Below are 6 films with (10-10) faces that contain fluorine. Their mean nearest-neighbour distance, ionisation energy, surface energy and band gap were computed at the PBEsol level with the unnamed plane-wave code.

| crystal | crystal structure | film | mean nearest-neighbour distance (Å) | ionisation energy (eV) | surface energy (J/m²) | band gap (eV) |
|---|---|---|---|---|---|---|
| ThNa2F6(10-10) | P-62m | 5.2 Å | 2.2488 | 7.57 | 0.30 | 6.281 |
| SrCa2F6(10-10) | P-3m1 | 6.8 Å | 2.2296 | 7.59 | 0.69 | 6.078 |
| Ca2PbF6(10-10) | P-3m1 | 10.3 Å | 2.2720 | 6.69 | 0.58 | 4.674 |
| CrF3(10-10) | R-3c | 4.3 Å | 1.8535 | 7.04 | 0.55 | 1.044 |
| ZnSnF6(10-10) | R-3 | 7.6 Å | 1.9330 | 8.52 | 0.65 | 2.189 |
| K2TiF6(10-10) | P-3m1 | 19.8 Å | 2.0681 | 7.45 | 0.19 | 4.957 |

- The largest band gap in the table belongs to ThNa2F6(10-10), at 6.281 eV. The smallest belongs to CrF3(10-10), at 1.044 eV.
- Next we compare the mean nearest-neighbour distance with the band gap. Crystals with a larger mean nearest-neighbour distance mostly have a larger band gap as well.
- An exception to the trend: Ca2PbF6(10-10) has a larger mean nearest-neighbour distance than SrCa2F6(10-10) (2.2720 Å against 2.2296 Å), but a smaller band gap (4.674 eV against 6.078 eV).